The Young's modulus and volume per atom in the following table were computed in UPET with PET-MAD-S 1.6, for 8 crystals of space group P-62m.

| crystal | Young's modulus (GPa) | volume per atom (Å³) |
|---|---|---|
| TaNb4VN6 | 490.40 | 10.6 |
| ScRuB | 245.03 | 13.0 |
| ScIrAs | 171.49 | 16.4 |
| Ti3In3Ir2 | 165.25 | 17.7 |
| Ga2InHg3C3 | 91.39 | 17.8 |
| ScTi5 | 66.24 | 18.6 |
| TaAs | 88.05 | 20.1 |
| YAgGe | 123.43 | 20.7 |

YAgGe has the largest volume per atom in the table, 20.7 Å³, and TaNb4VN6 the smallest, 10.6 Å³. There is a general tendency for the volume per atom to fall as the Young's modulus rises, though not in every case. Compare YAgGe and ScTi5: the Young's modulus is higher for YAgGe (123.43 GPa, against 66.24 GPa), but the volume per atom is larger (20.7 Å³, against 18.6 Å³).